Below are the density of states near the Fermi level, distance to the site's neighbours and change in volume per atom for 14 point defects in crystals that contain gallium. All values come from r2SCAN calculations that I ran in the unnamed code.

| crystal | crystal structure | defect | DOS within 0.4 eV of the Fermi level (states/eV per atom) | mean distance to neighbours (Å) | change in volume (%) |
|---|---|---|---|---|---|
| GaMo2C | P6_3/mmc | Sn-doped, cell of 32 atoms | 0.57 | 2.9539 | 1.54 |
| GaFe3 | Cu3Au type | Zn-doped, cell of 32 atoms | 0.48 | 2.5697 | 0.03 |
| ZnGaAu | P-62m | Cu-doped, cell of 27 atoms | 0.27 | 2.5814 | −2.05 |
| Ca3Ga8 | Immm | 6.25% Zn | 0.31 | 2.4459 | −0.20 |
| Ga2Mo2C | P6_3/mmc | Al-doped, cell of 40 atoms | 0.40 | 2.8886 | −0.06 |
| LaMgGa | P-62m | Li-doped, cell of 27 atoms | 0.42 | 3.2730 | −0.57 |
| MnGaGe | P4/nmm | As-doped, cell of 24 atoms | 0.44 | 2.7308 | 0.05 |
| La3GaO | Pm-3m | N-doped, cell of 35 atoms | 0.62 | 2.4901 | 0.50 |
| HfGaNi | P-62m | Zn-doped, cell of 27 atoms | 0.39 | 2.5345 | −0.11 |
| Nb2GaC | P6_3/mmc | Ge-doped, cell of 32 atoms | 0.40 | 2.9726 | −0.10 |
| GaCo | CsCl type | In-doped, cell of 32 atoms | 0.60 | 2.5484 | 1.84 |
| LaGa2PtIr | Cmme | Cu-doped, cell of 30 atoms | 0.48 | 2.4691 | −0.64 |
| Ta2GaC | P6_3/mmc | V-doped, cell of 32 atoms | 0.36 | 2.0789 | −0.91 |
| Al5GaAs3N3 | P3m1 | Se-doped, cell of 48 atoms | 0.07 | 2.4729 | 0.44 |

Of all entries, Li-doped LaMgGa shows the largest distance to the site's neighbours (3.2730 Å), while V-doped Ta2GaC shows the smallest distance to the site's neighbours (2.0789 Å). Comparing density of states near the Fermi level with distance to the site's neighbours across these crystals gives no recognisable trend. With values of 2.4459 Å and 2.4729 Å, Ca3Ga8 with 6.25% Zn and Se-doped Al5GaAs3N3 are almost equal in distance to the site's neighbours, yet their density of states near the Fermi level differs clearly: 0.31 states/eV per atom against 0.07 states/eV per atom.